## Longitudinal speed of sound, volume per atom and Poisson's ratio of crystals of four elements

All longitudinal speed of sound, volume per atom and Poisson's ratio values in the following table come from SevenNet-l3i5 calculations in SevenNet. The table covers 17 crystals of four elements.

\begin{tabular}{lrrr}
\hline
crystal & longitudinal speed of sound (km/s) & volume per atom (Å³) & Poisson's ratio \\
\hline
GaHgSbTe (R3m) & 2.7 & 33.18 & 0.31 \\
Mg3CdCu2Te6 (Pm) & 3.2 & 32.00 & 0.34 \\
Na4MgCdCl8 (P2/m) & 3.8 & 23.82 & 0.31 \\
SrGa2Ge2O8 (P-3) & 5.4 & 15.76 & 0.33 \\
ZrHfTi2Si8 (Pm) & 6.6 & 15.50 & 0.27 \\
Ba3Zr2Nb2O12 (R-3m) & 7.1 & 15.12 & 0.26 \\
Ba2GePbO6 (P4/mmm) & 5.3 & 14.67 & 0.23 \\
LaYMn2O6 (P-3m1) & 6.5 & 13.79 & 0.33 \\
PtSi5SnC5 (P3m1) & 7.0 & 12.64 & 0.32 \\
Hf2TiTaO8 (P2/m) & 6.0 & 12.14 & 0.31 \\
NaLiTa2O6 (Cmmm) & 6.3 & 11.96 & 0.21 \\
ScAlIn2O6 (R3) & 6.9 & 11.68 & 0.31 \\
Na2LiRh3O6 (C2/m) & 5.8 & 10.86 & 0.34 \\
HfVCN (P3m1) & 6.7 & 10.56 & 0.32 \\
AlGa2InO6 (R3) & 7.1 & 10.41 & 0.30 \\
LaScAl2O6 (P4/mmm) & 7.8 & 10.35 & 0.30 \\
Lu2AlGaB8 (Amm2) & 6.7 & 9.99 & 0.27 \\
\hline
\end{tabular}

Crystals with a higher longitudinal speed of sound mostly have a smaller volume per atom. There are exceptions, such as Ba3Zr2Nb2O12 and Na2LiRh3O6: Ba3Zr2Nb2O12 has the higher longitudinal speed of sound (7.1 km/s against 5.8 km/s), yet its volume per atom is larger (15.12 Å³ against 10.86 Å³). The highest longitudinal speed of sound in the table belongs to LaScAl2O6 (7.8 km/s), the lowest to GaHgSbTe (2.7 km/s).